Computed band gap, effective hole mass and effective electron mass of crystals that contain bromine

I calculated the band gap, effective hole mass and effective electron mass of 14 crystals that contain bromine with PBEsol, using VASP 6.6.1, and collected the results in the following table.

<table>
<tr><th>crystal</th><th>band gap (eV)</th><th>hole mass (mₑ)</th><th>electron mass (mₑ)</th></tr>
<tr><td>InAgBr4 (P2_1/c)</td><td>0.68</td><td>0.96</td><td>0.952</td></tr>
<tr><td>NaZnHBr2 (Pmmm)</td><td>1.51</td><td>0.79</td><td>0.694</td></tr>
<tr><td>KBe2BBr2O3 (R32)</td><td>4.77</td><td>1.48</td><td>0.422</td></tr>
<tr><td>Rb4BrCl3 (Pm-3m)</td><td>4.65</td><td>1.49</td><td>0.405</td></tr>
<tr><td>Ca3BBr3N2 (R32)</td><td>3.21</td><td>2.66</td><td>0.377</td></tr>
<tr><td>Cs3I2Br (I4/mmm)</td><td>3.86</td><td>1.13</td><td>0.352</td></tr>
<tr><td>CsMgBr3 (R-3m)</td><td>3.70</td><td>1.16</td><td>0.348</td></tr>
<tr><td>MgAgHBr2 (Pmmm)</td><td>1.90</td><td>0.89</td><td>0.318</td></tr>
<tr><td>Na3BrO (Pm-3m)</td><td>1.91</td><td>1.34</td><td>0.292</td></tr>
<tr><td>SnBrCl (Cmmm)</td><td>1.40</td><td>0.62</td><td>0.275</td></tr>
<tr><td>Ag3BrCl2 (I4/mmm)</td><td>0.44</td><td>0.50</td><td>0.226</td></tr>
<tr><td>In2BrCl (Amm2)</td><td>0.65</td><td>0.26</td><td>0.200</td></tr>
<tr><td>CsPbIBrCl (Pmmm)</td><td>1.28</td><td>0.14</td><td>0.162</td></tr>
<tr><td>Cs2Ge2Br3Cl3 (P4mm)</td><td>0.47</td><td>0.06</td><td>0.118</td></tr>
</table>

I found that a larger effective hole mass usually went together with a larger effective electron mass. Na3BrO and NaZnHBr2 went against this. With 1.34 mₑ, Na3BrO had a larger effective hole mass than NaZnHBr2, which had 0.79 mₑ. Even so, the effective electron mass of Na3BrO, 0.292 mₑ, was smaller than that of NaZnHBr2, 0.694 mₑ. Of all the crystals in the table, InAgBr4 had the largest effective electron mass (0.952 mₑ), and Cs2Ge2Br3Cl3 had the smallest effective electron mass (0.118 mₑ). Splitting the table into the 6 crystals that contain chlorine and the rest gave a mean effective electron mass of 0.231 mₑ for the first group and 0.469 mₑ for the second.